### Computed formation energy, density of states near the Fermi level and band gap of crystals that contain yttrium

The following table reports calculated values of the formation energy, density of states near the Fermi level and band gap for 8 crystals that contain yttrium, obtained at the PBE level in GPAW. The mean atomic mass given in the table is not a calculated result but follows directly from the chemical formula.

| crystal | formation energy (eV/atom) | DOS within 0.2 eV of the Fermi level (states/eV per atom) | mean atomic mass (u) | band gap (eV) |
|---|---|---|---|---|
| Y2Al5In (I4/mmm) | -0.4022 | 0.368 | 53.44 | 0.00 |
| YScCoNi (Pmc2_1) | -0.3164 | 0.873 | 62.87 | 0.00 |
| YCu5 (P6/mmm) | -0.2028 | 0.569 | 67.77 | 0.00 |
| YIrC2 (Amm2) | -0.3480 | 0.242 | 76.29 | 0.00 |
| Y4MgScRu2 (R-3m) | -0.0902 | 1.008 | 78.38 | 0.00 |
| YGe (Cmcm) | -0.9072 | 0.503 | 80.77 | 0.00 |
| YRu3SiSn (P-6m2) | -0.3221 | 0.928 | 89.82 | 0.00 |
| NaYBi (I4/mmm) | -0.5891 | 0.450 | 106.96 | 0.00 |

Taken together, the entries show the density of states near the Fermi level growing with the formation energy in most cases, so that a higher formation energy mostly goes with a higher density of states near the Fermi level. A counterexample is provided by YIrC2, whose formation energy is higher than that of YGe (-0.3480 eV/atom against -0.9072 eV/atom) while its density of states near the Fermi level is lower (0.242 states/eV per atom against 0.503 states/eV per atom). As is usual for PBE, the calculated band gaps are likely to be smaller than measured values.